The table lists maximum gap near the Fermi level and substitution energy for 7 indium-doped crystals. All values were calculated with r2SCAN in VASP 6.6.1.

| crystal | crystal structure | defect | max. gap near the Fermi level (eV) | substitution energy (eV) |
|---|---|---|---|---|
| GaAlSb2 | Pm | In-doped, cell of 24 atoms | 0.8 | 0.1 |
| BaSn3S4 | Pm | In-doped, cell of 32 atoms | 0.8 | 0.3 |
| ZnSnP2 | I-42d | In-doped, cell of 32 atoms | 1.2 | 0.3 |
| Ge2SiN4 | I-42d | In-doped, cell of 28 atoms | 2.5 | 2.2 |
| ZnSiN2 | I-42d | In-doped, cell of 32 atoms | 3.3 | 3.2 |
| MgScGaO4 | R3m | In-doped, cell of 28 atoms | 3.3 | 4.6 |
| CaSO4 | Cmcm | In-doped, cell of 48 atoms | 3.5 | 6.4 |

The highest substitution energy is found for In-doped CaSO4 (6.4 eV), the lowest for In-doped GaAlSb2 (0.1 eV). A larger maximum gap near the Fermi level mostly goes with a higher substitution energy here. The defects are neutral. Their energies are for atoms exchanged with the pure elements.